Point defects in crystals that contain sodium: gap between filled and empty levels and maximum atomic spin moment

This table summarizes gap between filled and empty levels and maximum atomic spin moment of 13 point defects in crystals that contain sodium, as computed at the r2SCAN level with the unnamed code. Crystal structures were relaxed beforehand with PBE.

```json
[
  {"crystal": "NaCo5O3F5", "crystal structure": "Cm", "defect": "O vacancy (site 3 of 3), cell of 27 atoms", "gap between filled and empty levels (eV)": 0.0, "max. spin moment of an atom (μB)": 2.541},
  {"crystal": "NaLiCr2O4", "crystal structure": "P-1", "defect": "Pb-doped, cell of 32 atoms", "gap between filled and empty levels (eV)": 0.4, "max. spin moment of an atom (μB)": 2.450},
  {"crystal": "Na2CoSnO4", "crystal structure": "C2/m", "defect": "Sb-doped, cell of 32 atoms", "gap between filled and empty levels (eV)": 0.1, "max. spin moment of an atom (μB)": 2.373},
  {"crystal": "Na2FeO4", "crystal structure": "Cmcm", "defect": "O vacancy (4-fold site), cell of 27 atoms", "gap between filled and empty levels (eV)": 0.8, "max. spin moment of an atom (μB)": 1.544},
  {"crystal": "Na6MgO4", "crystal structure": "P6_3mc", "defect": "N-doped, cell of 44 atoms", "gap between filled and empty levels (eV)": 1.1, "max. spin moment of an atom (μB)": 0.658},
  {"crystal": "Ba2NaCu2AgO4", "crystal structure": "P-1", "defect": "Pd-doped, cell of 30 atoms", "gap between filled and empty levels (eV)": 0.4, "max. spin moment of an atom (μB)": 0.513},
  {"crystal": "Na2LiRh3O6", "crystal structure": "C2/m", "defect": "F-doped, cell of 36 atoms", "gap between filled and empty levels (eV)": 0.7, "max. spin moment of an atom (μB)": 0.479},
  {"crystal": "NaLaSeO", "crystal structure": "R3m", "defect": "As-doped, cell of 52 atoms", "gap between filled and empty levels (eV)": 0.0, "max. spin moment of an atom (μB)": 0.396},
  {"crystal": "RbNaH2O2", "crystal structure": "Pm", "defect": "N-doped, +1% biaxial strain in the (001) plane, cell of 36 atoms", "gap between filled and empty levels (eV)": 1.8, "max. spin moment of an atom (μB)": 0.239},
  {"crystal": "NaGe2N3", "crystal structure": "Cmc2_1", "defect": "Si-doped, cell of 36 atoms", "gap between filled and empty levels (eV)": 1.3, "max. spin moment of an atom (μB)": 0.230},
  {"crystal": "NaSb3F10", "crystal structure": "P6_3", "defect": "Pb-doped, cell of 28 atoms", "gap between filled and empty levels (eV)": 1.0, "max. spin moment of an atom (μB)": 0.130},
  {"crystal": "NaLiNbSbO6", "crystal structure": "R3", "defect": "Ti-doped, cell of 40 atoms", "gap between filled and empty levels (eV)": 0.0, "max. spin moment of an atom (μB)": 0.083},
  {"crystal": "NaAlO2", "crystal structure": "R-3m", "defect": "Na vacancy, cell of 51 atoms", "gap between filled and empty levels (eV)": 0.0, "max. spin moment of an atom (μB)": 0.056}
]
```

Across the set, maximum atomic spin moment spans 0.056 μB (the Na vacancy in NaAlO2) to 2.541 μB (the O vacancy in NaCo5O3F5). The tabulated values show no consistent link between maximum atomic spin moment and gap between filled and empty levels.